Table of Debye temperature, elastic constant C44, elastic constant C13 and Young's modulus for crystals of three elements

The table lists the Debye temperature, elastic constant C44, elastic constant C13 and Young's modulus of 10 crystals of three elements, which we calculate with LDA in CP2K.

```
crystal           elastic Debye temperature (K)  C44 (GPa)  C13 (GPa)  Young's modulus (GPa)
HgZnTe2 (P6_3mc)                            174      16.40         33                  49.85
GeBi2Se4 (R-3m)                             177      24.92         53                  50.03
AlIn2Bi3 (P3m1)                             169      17.49         25                  50.34
ZnPbSe2 (R-3m)                              220      34.34         55                  73.29
Al3Bi2As (P3m1)                             248      26.46         27                  74.54
Al2AsP (P-4m2)                              458      59.25         60                 116.08
AlGa3P4 (P-4m2)                             464      68.75         64                 135.73
Al3P2N (I-4m2)                              615      71.85         85                 150.70
Y2InN3 (P-3m1)                              534      85.92        100                 257.18
MgGeO3 (R-3)                                719      91.36         83                 269.69
```

Crystals with a higher elastic constant C44 mostly have a higher elastic constant C13 as well. AlIn2Bi3 and HgZnTe2 go against this tendency. The elastic constant C44 of AlIn2Bi3 is higher (17.49 GPa against 16.40 GPa), yet its elastic constant C13 is lower (25 GPa against 33 GPa). Of all entries, Y2InN3 shows the highest elastic constant C13 (100 GPa) and AlIn2Bi3 the lowest elastic constant C13 (25 GPa). We split the table into the 3 crystals that contain bismuth and the others. The mean elastic constant C13 is 35 GPa for the first group and 69 GPa for the second.